### Table of density and density of states near the Fermi level for crystals that contain nitrogen

This table gives 12 crystals that contain nitrogen with their density and density of states near the Fermi level, calculated in VASP 6.6.1 with r2SCAN-L. Mean atomic mass is taken from the formula alone.

\begin{tabular}{lrrrr}
\hline
crystal & structure & density (g/cm³) & mean atomic mass (u) & DOS within 0.2 eV of the Fermi level (states/eV per atom) \\
\hline
Ti2N & rutile & 4.93 & 37 & 0.489 \\
Y3TiN4 & Cmmm & 5.86 & 46 & 0.214 \\
TiMo3N4 & P-6m2 & 8.12 & 49 & 0.460 \\
Zr3C2N & I4/mmm & 6.77 & 52 & 0.221 \\
GaSbN2 & R-3m & 7.31 & 55 & 0.133 \\
HfTi2N & Cmmm & 8.08 & 72 & 0.451 \\
In3AsN2 & I-4m2 & 6.37 & 75 & 0.163 \\
TiW3N4 & P-6m2 & 13.43 & 82 & 0.391 \\
ZrHf3N4 & Pmmm & 12.12 & 85 & 0.311 \\
Ta2WMoN4 & P3m1 & 13.72 & 87 & 0.314 \\
ZrHf2N2 & R3m & 11.24 & 95 & 0.318 \\
HfTaCN & R3m & 13.95 & 96 & 0.303 \\
\hline
\end{tabular}

Of all entries, Ti2N has the highest density of states near the Fermi level, 0.489 states/eV per atom, and GaSbN2 the lowest density of states near the Fermi level, 0.133 states/eV per atom. No clear relation between density and density of states near the Fermi level shows in this table. Mean density of states near the Fermi level: 0.401 states/eV per atom for the 5 crystals that contain titanium, 0.252 states/eV per atom for the others.